Computed formation energy, mean nearest-neighbour distance and density for a set of crystals that contain hafnium

For 7 crystals that contain hafnium, the formation energy, mean nearest-neighbour distance and density were calculated with rev-vdW-DF2 in VASP 6.6.1 and are given in the table. The mean atomic mass is not a calculated result. It follows from the formula.

```
crystal	structure	formation energy (eV/atom)	mean nearest-neighbour distance (Å)	mean atomic mass (u)	density (g/cm³)
Hf2TiSe3S3	Cm	-1.457	2.530	81.99	6.1
ZrHf2TiSe6S2	Cm	-1.387	2.591	86.17	6.1
ZrHf2TiSe8	P2	-1.292	2.619	93.99	6.5
HfPtS4	P-3m1	-1.101	2.471	83.64	6.8
HfSeS	Pm	-1.537	2.584	96.51	6.8
HfWTe2S2	P-6m2	-0.793	2.651	113.61	8.1
HfTeO	P3m1	-1.960	2.386	107.36	9.0
```

Mean density: 6.4 g/cm³ for the 4 crystals that contain selenium, 8.0 g/cm³ for the rest. Crystals with a higher density mostly have a higher mean atomic mass as well. HfPtS4 and ZrHf2TiSe8 do not fit. The density is higher for HfPtS4 (6.8 g/cm³ against 6.5 g/cm³), while the mean atomic mass of HfPtS4 is lower (83.64 u against 93.99 u). The volume per atom of ZrHf2TiSe8 is 24.085 Å³, that of HfPtS4 only 20.372 Å³. This outweighs the heavier atoms of ZrHf2TiSe8, which is therefore the less dense crystal.